The 14 films with (100) faces in the table come with their minimum direct gap, electron affinity and mean nearest-neighbour distance. These are PBEsol results from VASP 6.6.1.

| crystal | crystal structure | film | minimum direct gap (eV) | electron affinity (eV) | mean nearest-neighbour distance (Å) |
|---|---|---|---|---|---|
| Ba2PbAs2(100) | Cmc2_1 | 8.9 Å | 0.8 | 2.32 | 2.94 |
| MgHg4Te5(100) | I-4m2 | 6.9 Å | 0.8 | 4.15 | 2.77 |
| Te8S(100) | C2 | 14.7 Å | 0.5 | 4.20 | 2.73 |
| MgZnHg3Te5(100) | Imm2 | 4.5 Å | 1.5 | 3.70 | 2.69 |
| MgCd2Se3(100) | I-4m2 | 8.6 Å | 1.7 | 4.19 | 2.56 |
| BaZrS3(100) | Pnma | 7.1 Å | 1.6 | 4.46 | 2.55 |
| In5As2P3(100) | I-4m2 | 4.2 Å | 1.7 | 3.64 | 2.51 |
| Ca4P2O(100) | I4/mmm | 8.9 Å | 0.9 | 2.07 | 2.51 |
| SrZnAsF(100) | P4/nmm | 6.1 Å | 0.7 | 3.01 | 2.41 |
| Zn2CdSeS2(100) | Imm2 | 5.9 Å | 1.9 | 3.87 | 2.35 |
| MgZn2S3(100) | I-4m2 | 5.8 Å | 2.5 | 3.48 | 2.30 |
| Bi2SO2(100) | I4/mmm | 7.6 Å | 1.8 | 3.34 | 2.29 |
| ZrO2(100) | P4_2/nmc | 3.6 Å | 3.6 | 2.64 | 1.99 |
| AlGaO3(100) | C2/m | 11.7 Å | 3.1 | 3.71 | 1.84 |

Of all entries, ZrO2(100) has the largest minimum direct gap, 3.6 eV. Te8S(100) has the smallest one, 0.5 eV. In this table, the mean nearest-neighbour distance tends to drop as the minimum direct gap rises.

MgZnHg3Te5(100) breaks the pattern when set beside SrZnAsF(100). Its minimum direct gap is larger (1.5 eV against 0.7 eV). Its mean nearest-neighbour distance, however, is larger (2.69 Å against 2.41 Å). 4 crystals in the table contain oxygen. Their mean minimum direct gap is 2.4 eV, compared with 1.4 eV for the remaining ones.